## Calculated net spin moment per atom, volume per atom and Fermi velocity of crystals that contain manganese

For 7 crystals that contain manganese, the net spin moment per atom, volume per atom and Fermi velocity were calculated with MS2, using GPAW. The values are collected below. Unlike the other columns, the mean atomic mass comes from the formula, not from the calculations.

| crystal | structure | net moment per atom (μB) | volume per atom (Å³) | mean Fermi velocity (×10⁵ m/s) | mean atomic mass (u) |
|---|---|---|---|---|---|
| Mn2TeSe | P4/mmm | 2.42 | 21.888 | 5.33 | 79.1 |
| MnZn | CsCl type | 1.40 | 12.787 | 3.52 | 60.2 |
| Mn3Ge | Cu3Au type | 1.51 | 12.112 | 1.84 | 59.4 |
| MnAu2Sn | Heusler | 1.07 | 18.031 | 9.05 | 141.9 |
| MnHg | CsCl type | 2.04 | 17.788 | 7.27 | 127.8 |
| MnPd | CsCl type | 2.27 | 14.804 | 6.79 | 80.7 |
| MnNi3 | Cu3Au type | 1.35 | 11.009 | 3.92 | 57.8 |

The volume per atom and the mean atomic mass tend to go together. A larger volume per atom usually comes with a higher mean atomic mass. Compare Mn2TeSe and MnHg: the volume per atom is 21.888 Å³ for Mn2TeSe and 17.788 Å³ for MnHg, while the mean atomic mass is 79.1 u and 127.8 u. So here the larger volume per atom goes with the lower mean atomic mass. The volume per atom is largest for Mn2TeSe (21.888 Å³) and smallest for MnNi3 (11.009 Å³).